### Calculated values for crystals that contain sulfur, densities of states near the Fermi level

The following table gives calculated densities of states near the Fermi level for 17 crystals that contain sulfur. The calculations used PBE and were carried out in GPAW. Structural relaxation was done separately, with PBEsol, ahead of the calculations reported here. Do not count the mean atomic mass among the computed results. It is fixed by the formula.

```
crystal           structure  DOS within 0.2 eV of the Fermi level (states/eV per atom)  mean atomic mass (u)
GaCuS2                 P3m1                                                       0.11                 49.35
RbLaSn2S6            P4/mmm                                                       0.17                 65.42
Na4SrCS               P-6m2                                                       0.18                 31.95
SrAg4CS               P-6m2                                                       0.23                 80.45
ZnCuS2                 C2/m                                                       0.33                 48.26
KTaS3      cubic perovskite                                                       0.34                 63.25
CdHg3TeS3              Pmm2                                                       0.37                117.25
La2Ti2SO5            P4/mmm                                                       0.38                 48.56
FePb3S4                Cmmm                                                       0.45                100.71
NiS                     R3m                                                       0.46                 45.38
LiTiS2                P-3m1                                                       0.49                 29.73
NbS2                 rutile                                                       0.52                 52.34
MnCrTeS                P3m1                                                       0.54                 66.65
NiCuSe2S2              P2/m                                                       0.54                 57.38
NaNiS2                 C2/c                                                       0.61                 36.45
FeBiS3                  R3m                                                       0.67                 72.20
MgCu2SeS2              P3m1                                                       0.71                 49.08
```

Comparing the density of states near the Fermi level column with the mean atomic mass column, we find no clear pattern between the two. The highest density of states near the Fermi level in the table belongs to MgCu2SeS2, and the lowest density of states near the Fermi level belongs to GaCuS2.